Crystals that contain selenium: Fermi velocity and density

The table below lists the Fermi velocity and density of 6 crystals that contain selenium, calculated with PBEsol in Quantum ESPRESSO. No calculation was needed for the mean atomic mass, which is obtained from the formula.

\begin{tabular}{lrrrr}
\hline
crystal & structure & mean Fermi velocity (×10⁵ m/s) & density (g/cm³) & mean atomic mass (u) \\
\hline
PtPbTeSe & P4/mmm & 9.6 & 10.567 & 152.21 \\
PdSe & NiAs type & 4.9 & 8.610 & 92.70 \\
Ag2PSe & R-3m & 7.3 & 7.399 & 81.42 \\
AgSbTeSe & R3m & 5.9 & 7.302 & 109.05 \\
ZnGeSe2 & R-3m & 5.9 & 6.196 & 73.99 \\
VSe & wurtzite & 2.7 & 4.712 & 64.96 \\
\hline
\end{tabular}

On the whole, the density is higher where the mean atomic mass is higher. The trend does not hold everywhere. Compare AgSbTeSe and PdSe, with a mean atomic mass of 109.05 u and 92.70 u respectively. Although AgSbTeSe has the higher mean atomic mass, its density of 7.302 g/cm³ is lower than the 8.610 g/cm³ found for PdSe.

Density is the mean atomic mass divided by the volume per atom. For AgSbTeSe the mean atomic mass is higher than for PdSe, but the volume per atom is larger as well (24.800 Å³ against 17.878 Å³), and this is enough to make AgSbTeSe the less dense of the two. Of the crystals in the table, PtPbTeSe has the highest density (10.567 g/cm³) and VSe the lowest density (4.712 g/cm³).